8 crystals of two elements, maximum zone-centre phonon frequency without LO shift, minimum optical phonon frequency, density and mean nearest-neighbour distance. All values calculated with EAM in LAMMPS 22 Jul 2025.

```
crystal               max. phonon at Γ, no LO shift (cm⁻¹)  min. optical phonon at Γ (cm⁻¹)  density (g/cm³)  mean nearest-neighbour distance (Å)
TaAl (P-3m1)                                           219                              -37            9.762                                 2.87
TaPd3 (I4/mmm)                                         188                               98           13.200                                 2.72
CuAu2 (I4/mmm)                                         177                               77           16.552                                 2.72
Ta2Co (antifluorite)                                   252                              130           13.749                                 2.55
NiCu3 (I4/mmm)                                         289                              184            8.916                                 2.54
CoNi3 (Cu3Au type)                                     319                              211            8.901                                 2.49
CoCu (Cmme)                                            293                              -63            8.655                                 2.45
Fe2Ni5 (C2/m)                                          439                              158            9.121                                 2.43
```

In most cases, the higher the maximum zone-centre phonon frequency without LO shift, the lower the density. The tendency does not hold for Fe2Ni5 and CoCu. Although the maximum zone-centre phonon frequency without LO shift of Fe2Ni5 (439 cm⁻¹) is higher than that of CoCu (293 cm⁻¹), its density (9.121 g/cm³) is higher than that of CoCu (8.655 g/cm³).

The 3 crystals that contain nickel have a mean density of 8.979 g/cm³, the others one of 12.384 g/cm³. Density: maximum 16.552 g/cm³ (CuAu2), minimum 8.655 g/cm³ (CoCu). Imaginary phonon frequencies appear in the table with a minus sign. A structure with such a frequency is not stable in the form computed.